### Effective hole mass and lattice parameter b for a set of crystals of space group Pm that contain selenium

For this exercise we computed the effective hole mass and lattice parameter b of 6 crystals of space group Pm that contain selenium with PBE+D3(BJ), using CP2K 2026.2, and collected the results in the following table.

| crystal | hole mass (mₑ) | b (Å) |
|---|---|---|
| Sn4Se3S5 | 2.547 | 3.7645 |
| Sb4TeSeS2I4 | 0.626 | 4.1475 |
| Bi4Sb4Te5SeS6 | 0.235 | 4.1458 |
| Bi4Sb4TeSe5S6 | 0.231 | 4.0590 |
| Zn4Te2SeS | 0.215 | 4.1131 |
| GaInSe2 | 0.137 | 3.8967 |

If you compare the lattice parameter b with the effective hole mass, you will not find a consistent pattern in this table.